Here are 9 crystals of space group R32 that contain aluminium with their lattice parameter a and band gap. The values were calculated with PBE, using SIESTA.

<table>
<tr><th>crystal</th><th>a (Å)</th><th>band gap (eV)</th></tr>
<tr><td>LaLuAl2O6</td><td>5.3516</td><td>4.799</td></tr>
<tr><td>YAlO3</td><td>5.4007</td><td>4.016</td></tr>
<tr><td>LaScAl2O6</td><td>5.3046</td><td>3.686</td></tr>
<tr><td>SrHfAl2O6</td><td>5.3135</td><td>3.654</td></tr>
<tr><td>LaAl2BiO6</td><td>5.4235</td><td>2.602</td></tr>
<tr><td>Ti3Ta3Al2</td><td>7.2900</td><td>0.000</td></tr>
<tr><td>AlMo2N3</td><td>4.9692</td><td>0.000</td></tr>
<tr><td>Ti3Al2W3</td><td>7.1737</td><td>0.000</td></tr>
<tr><td>AlAu5</td><td>5.0527</td><td>0.000</td></tr>
</table>

If you sort the crystals by lattice parameter a, the band gap jumps around without any clear trend. As a rule, band gaps from PBE come out smaller than those from measurements.